### Crystals that contain selenium: band gaps

For 16 crystals that contain selenium, the band gaps were calculated with B3LYP, using VASP, and are listed in the table. The crystal structures had been relaxed with PBE+D3(BJ) before these calculations. The mean atomic mass is not a result of the calculations. It follows directly from the formula.

| crystal | structure | mean atomic mass (u) | band gap (eV) |
|---|---|---|---|
| HfSnSe3S | P3m1 | 94.36 | 1.376 |
| PtSnSe2S2 | P3m1 | 89.31 | 1.139 |
| Ga3InTeSe3 | P3m1 | 86.06 | 0.921 |
| Hf2Se3S | P3m1 | 104.33 | 1.432 |
| Sn4Se3S5 | P3m1 | 72.67 | 1.321 |
| GaIn3Te2Se2 | P3m1 | 103.42 | 1.004 |
| Zr2SeS3 | P3m1 | 59.60 | 1.649 |
| W3MoSe2S6 | Imm2 | 83.15 | 1.740 |
| CuSbSe2 | Pnma | 85.81 | 1.611 |
| AlIn3Se4 | P3m1 | 85.92 | 1.873 |
| Sn3Se2S4 | P-3m1 | 71.37 | 1.900 |
| Sb4Se3S3 | P2/m | 82.01 | 0.908 |
| ZrSeS | P-3m1 | 67.42 | 1.115 |
| GeSnSe2S2 | Pm | 68.90 | 1.373 |
| Hf3Se2S4 | P3m1 | 91.29 | 1.652 |
| Zr2Sn3Se5S5 | P3m1 | 72.92 | 1.520 |

In this table, the mean atomic mass and the band gap show no clear relation to each other.